# Films with (11-20) faces that contain carbon: calculated work function, mean nearest-neighbour distance, density of states near the Fermi level and surface energy

The table below collects the work function, mean nearest-neighbour distance, density of states near the Fermi level and surface energy of 9 films with (11-20) faces that contain carbon, all of which were calculated at the PBEsol level with Quantum ESPRESSO.

\begin{tabular}{lrrrrrr}
\hline
crystal & crystal structure & film & work function (eV) & mean nearest-neighbour distance (Å) & DOS within 0.2 eV of the Fermi level (states/eV per atom) & surface energy (J/m²) \\
\hline
HfNbC2(11-20) & P-6m2 & 4.8 Å & 3.8 & 2.1167 & 0.68 & 3.609 \\
ZrWC2(11-20) & P-6m2 & 9.1 Å & 3.4 & 2.1264 & 0.62 & 2.733 \\
HfMoCN(11-20) & P3m1 & 8.9 Å & 4.1 & 2.1031 & 0.58 & 2.928 \\
Ta2GaC(11-20) & P6\_3/mmc & 6.2 Å & 3.9 & 2.2429 & 0.57 & 2.894 \\
SiGePbC(11-20) & R3m & 5.7 Å & 4.6 & 2.0738 & 0.55 & 1.077 \\
TaMoCN(11-20) & P3m1 & 4.4 Å & 4.1 & 2.0870 & 0.44 & 3.118 \\
WSiC2(11-20) & P3m1 & 4.6 Å & 4.5 & 1.8642 & 0.43 & 2.247 \\
Si3Ge5C2(11-20) & R3m & 5.4 Å & 4.7 & 2.1048 & 0.39 & 0.735 \\
NbSiC2(11-20) & R3m & 4.8 Å & 4.3 & 1.8852 & 0.27 & 1.990 \\
\hline
\end{tabular}

The work function spans the range from 3.4 eV for ZrWC2(11-20) to 4.7 eV for Si3Ge5C2(11-20). Taken together, the entries show the density of states near the Fermi level falling as the work function grows in most cases, so that a larger work function mostly goes with a lower density of states near the Fermi level. One departure from the trend concerns SiGePbC(11-20) and NbSiC2(11-20). Although the work function of SiGePbC(11-20) is larger, at 4.6 eV compared with 4.3 eV, its density of states near the Fermi level is higher, 0.55 states/eV per atom against 0.27 states/eV per atom. For the 4 crystals that contain silicon, the mean work function comes to 4.5 eV, and for the remaining crystals to 3.9 eV.